# Calculated density and volume per atom for crystals of two elements

I ran vdW-DF3-opt2 calculations in Quantum ESPRESSO 7.5 for 13 crystals of two elements, and the table collects their density and volume per atom. The mean atomic mass column comes from the chemical formula alone.

| crystal | structure | mean atomic mass (u) | density (g/cm³) | volume per atom (Å³) |
|---|---|---|---|---|
| NiPt | CsCl type | 126.9 | 16.313 | 12.9 |
| TaV | CsCl type | 115.9 | 12.425 | 15.5 |
| Bi4Se3 | R-3m | 153.3 | 8.353 | 30.5 |
| HgTe | zinc blende | 164.1 | 7.583 | 35.9 |
| AgSn4 | Ccce | 116.5 | 7.533 | 25.7 |
| ZnO | rock salt | 40.7 | 6.833 | 9.9 |
| BAs | zinc blende | 42.9 | 5.124 | 13.9 |
| ZnS | zinc blende | 48.7 | 4.138 | 19.6 |
| CaSe | rock salt | 59.5 | 3.894 | 25.4 |
| BN | zinc blende | 12.4 | 3.479 | 5.9 |
| BP | rock salt | 20.9 | 3.416 | 10.2 |
| TiS2 | rutile | 37.3 | 3.211 | 19.3 |
| BP | zinc blende | 20.9 | 2.964 | 11.7 |

As a rule, the larger the volume per atom, the higher the mean atomic mass, although the trend is not strict. ZnS does not fit the trend. Compared with NiPt, its volume per atom is larger (19.6 Å³ against 12.9 Å³), while its mean atomic mass is lower (48.7 u against 126.9 u). The largest volume per atom in the table belongs to HgTe (35.9 Å³), the smallest to BN (5.9 Å³).